**Density, mean nearest-neighbour distance and minimum direct gap of crystals of four elements**

The following table gathers 14 crystals of four elements. For each of them, the density, mean nearest-neighbour distance and minimum direct gap were obtained by calculation with PBE in GPAW 26.7.0.

```
crystal,structure,density (g/cm³),mean nearest-neighbour distance (Å),minimum direct gap (eV)
Sc2AlGaO6,R3,4.4,1.97,4.46
Zr2HfGeO8,Cm,5.7,2.00,3.70
SrTaSbO6,F-43m,6.5,2.07,2.82
Li3PSe2S2,Fmm2,2.6,2.27,2.24
ScTaSn2O6,Pmm2,6.5,2.01,2.10
RbK3SeO4,R3m,2.7,2.19,1.70
Ca2ZrHfS6,R3,3.8,2.60,1.60
MgZn5Sn2Te8,P3m1,5.0,2.73,1.03
V4Co4Si3Sn,P-43m,6.3,2.37,0.86
ZnCd3Se2S2,P3m1,5.0,2.54,0.72
YScInN3,I4mm,6.1,2.27,0.71
NaLiAg2Te2,P-3m1,5.6,2.94,0.53
KInSO,Pmm2,3.4,2.35,0.40
Al4Sb2AsP,P3m1,3.7,2.52,0.34
```

Of all the crystals in the table, Sc2AlGaO6 has the largest minimum direct gap, 4.46 eV, and Al4Sb2AsP the smallest, 0.34 eV. As a broad tendency, the crystals with the larger minimum direct gap are those with the smaller mean nearest-neighbour distance, but the tendency admits exceptions. Compare MgZn5Sn2Te8 with KInSO. The minimum direct gap is 1.03 eV for MgZn5Sn2Te8 and 0.40 eV for KInSO, so that of MgZn5Sn2Te8 is larger. Even so, the mean nearest-neighbour distance of MgZn5Sn2Te8, 2.73 Å, is larger than that of KInSO, 2.35 Å. The same kind of exception appears when Ca2ZrHfS6 is set beside YScInN3. Here Ca2ZrHfS6 has the larger minimum direct gap (1.60 eV, compared with 0.71 eV), and yet its mean nearest-neighbour distance is larger (2.60 Å, compared with 2.27 Å). If we separate the 6 crystals that contain oxygen from the rest, the mean minimum direct gap is 2.53 eV in the first group and 1.00 eV in the second.

The densities here are likely slightly too low, since PBE usually gives volumes slightly larger than measured.